This entry covers 12 crystals of space group Cm. Their effective electron mass, minimum direct gap, effective hole mass and mean nearest-neighbour distance were calculated with PBEsol, using VASP.

\begin{tabular}{lrrrr}
\hline
crystal & electron mass (mₑ) & minimum direct gap (eV) & hole mass (mₑ) & mean nearest-neighbour distance (Å) \\
\hline
Al2GaBN4 & 0.4 & 3.39 & 0.80 & 1.737 \\
Sc2HfSiO7 & 2.2 & 4.67 & 2.96 & 1.822 \\
MgZn4O5 & 0.2 & 1.03 & 0.56 & 1.969 \\
Mg3ZnO4 & 0.3 & 2.35 & 2.15 & 2.009 \\
Sc5InN6 & 0.5 & 1.79 & 0.42 & 2.134 \\
Y3AlInN5 & 0.4 & 1.57 & 0.59 & 2.152 \\
Sc2GaIn2N5 & 0.2 & 1.90 & 0.47 & 2.203 \\
Ge3PbS4 & 0.2 & 1.06 & 0.30 & 2.441 \\
Al4In2As5P & 0.1 & 1.18 & 0.22 & 2.459 \\
Al3Ga2Sb2As3 & 0.2 & 0.92 & 0.15 & 2.494 \\
AlInSe3 & 0.1 & 1.09 & 0.70 & 2.514 \\
Ge5Te2Se2S & 0.1 & 0.29 & 0.09 & 2.659 \\
\hline
\end{tabular}

A larger mean nearest-neighbour distance usually goes with a smaller effective electron mass here. This is a tendency, not a strict rule. Compare Y3AlInN5 with MgZn4O5. The mean nearest-neighbour distance of Y3AlInN5 is larger, at 2.152 Å versus 1.969 Å. Its effective electron mass, at 0.4 mₑ versus 0.2 mₑ, is larger all the same.